**Computed band gap, mean nearest-neighbour distance and ionisation energy of films with (010) faces**

For 17 films with (010) faces, we calculated the band gap, mean nearest-neighbour distance and ionisation energy with PBE in VASP 6.6.1, and the results are collected below.

\begin{tabular}{lrrrrr}
\hline
crystal & crystal structure & film & band gap (eV) & mean nearest-neighbour distance (Å) & ionisation energy (eV) \\
\hline
ZrHfO4(010) & Pmmn & 7.2 Å & 3.570 & 2.02 & 5.95 \\
CaMgC4(010) & Cm & 7.4 Å & 2.758 & 1.61 & 5.95 \\
La2S2O(010) & Pnma & 4.1 Å & 2.743 & 2.49 & 5.24 \\
Zn6Se5S(010) & Cm & 6.0 Å & 2.022 & 2.39 & 5.79 \\
Al3GaAs3P(010) & Cm & 4.0 Å & 1.918 & 2.37 & 5.62 \\
ZnCdHgS3(010) & Cm & 6.1 Å & 1.552 & 2.39 & 5.84 \\
Ca4AsPI2(010) & C2/m & 8.7 Å & 1.381 & 2.90 & 3.87 \\
MgZn2CdO4(010) & Cm & 8.4 Å & 1.306 & 1.98 & 5.81 \\
Zn3CdHg2Se6(010) & Cm & 6.3 Å & 1.260 & 2.49 & 5.66 \\
AlGa5P6(010) & Cm & 11.7 Å & 1.179 & 2.36 & 5.41 \\
BiSbTe2Se(010) & Cm & 8.5 Å & 0.974 & 2.77 & 5.06 \\
Bi2Sb2Te3Se3(010) & Cm & 6.3 Å & 0.710 & 2.73 & 4.80 \\
InSbTe3(010) & Cc & 16.3 Å & 0.669 & 2.83 & 5.26 \\
Ga2Te3(010) & Cc & 12.9 Å & 0.606 & 2.61 & 4.92 \\
Ga3As2P(010) & Imm2 & 6.0 Å & 0.454 & 2.42 & 5.18 \\
Pb3TeSe2(010) & C2/m & 20.2 Å & 0.420 & 3.03 & 4.67 \\
AlGa2As3(010) & Imm2 & 6.1 Å & 0.356 & 2.47 & 5.22 \\
\hline
\end{tabular}

Crystals with a higher ionisation energy mostly show a smaller mean nearest-neighbour distance, with some exceptions. This does not hold for InSbTe3(010) and Ga2Te3(010). The ionisation energy of InSbTe3(010) is higher (5.26 eV against 4.92 eV), but its mean nearest-neighbour distance of 2.83 Å is larger than the 2.61 Å of Ga2Te3(010). Averaged over the 4 entries that contain zinc, the ionisation energy comes to 5.78 eV, against 5.17 eV for the remaining crystals.